Crystals that contain aluminium compared by minimum direct gaps

The table lists the minimum direct gaps of 10 crystals that contain aluminium, calculated with PBE in CP2K 2026.2. The geometries come from an earlier relaxation with r2SCAN. The column of mean atomic mass is taken from the formula alone.

| crystal | mean atomic mass (u) | minimum direct gap (eV) |
|---|---|---|
| AlIn2As3 (Pm) | 80 | 0.27 |
| Y2AlN3 (C2/m) | 41 | 0.61 |
| SrAl2SnO6 (I-42m) | 36 | 1.06 |
| YAlO3 (Cm) | 33 | 2.25 |
| LuAlO3 (Cm) | 50 | 2.31 |
| ScAlO3 (R-3c) | 24 | 3.99 |
| YAlO3 (R32) | 33 | 4.27 |
| Al2O3 (R3m) | 20 | 4.32 |
| SrAl2B2O7 (R32) | 23 | 4.78 |
| Al2O3 (Pna2_1) | 20 | 5.09 |

In most pairs of crystals, the one with the larger minimum direct gap has the lower mean atomic mass. LuAlO3 goes against this: its minimum direct gap is larger than that of SrAl2SnO6 (2.31 eV against 1.06 eV), yet its mean atomic mass is higher (50 u against 36 u). Of all entries, Al2O3 (Pna2_1) has the largest minimum direct gap, at 5.09 eV, while AlIn2As3 has the smallest, at 0.27 eV.